Each row is one of 6 elemental crystals. The columns give Fermi velocity and density of states near the Fermi level. Every value was calculated with PBEsol+SOC, using Elk. These calculations start from structures relaxed with LDA.

| crystal | mean Fermi velocity (×10⁵ m/s) | DOS within 0.2 eV of the Fermi level (states/eV per atom) |
|---|---|---|
| Se (Pm-3m) | 16.203 | 0.46 |
| Sn (I4/mmm) | 15.313 | 0.51 |
| Te (Pm-3m) | 15.074 | 0.54 |
| Au (I4/mmm) | 13.380 | 0.29 |
| Co (I4/mmm) | 3.518 | 1.23 |
| Ni (I4/mmm) | 3.052 | 1.41 |

- No crystal here exceeds Se in Fermi velocity, at 16.203 ×10⁵ m/s. None falls below Ni, at 3.052 ×10⁵ m/s.
- Sorting by density of states near the Fermi level roughly reverses the order by Fermi velocity. The crystals with a higher density of states near the Fermi level mostly show a lower Fermi velocity.
- Sn and Au form an exception. Sn has a higher density of states near the Fermi level (0.51 states/eV per atom against 0.29 states/eV per atom). Its Fermi velocity is higher all the same (15.313 ×10⁵ m/s against 13.380 ×10⁵ m/s).